### Sheets that contain manganese: net spin moment per atom and density of states near the Fermi level

The following table collects calculated net spin moment per atom and density of states near the Fermi level for 8 sheets that contain manganese. We obtain them with LDA in CP2K 2026.2. Before these calculations, the crystal structures were relaxed with rev-vdW-DF2.

| crystal | form | net moment per atom (μB) | DOS within 0.2 eV of the Fermi level (states/eV per atom) |
|---|---|---|---|
| MnOF | single layer | 1.333 | 0.26 |
| MnCrP2S6 | 2 layers | 0.702 | 0.27 |
| MnPSe3 | single layer | 0.941 | 0.35 |
| MnNiSe2 | 2 layers | 0.819 | 0.51 |
| TiMnS2Br2 | single layer | 0.800 | 0.51 |
| MnNiTe2 | single layer | 0.875 | 0.58 |
| TiMnSe3 | 2 layers | 0.927 | 0.63 |
| MnInPCl | single layer | 0.741 | 0.63 |

The net spin moment per atom ranges from 0.702 μB for MnCrP2S6 to 1.333 μB for MnOF. The net spin moment per atom does not follow the density of states near the Fermi level in any clear way here.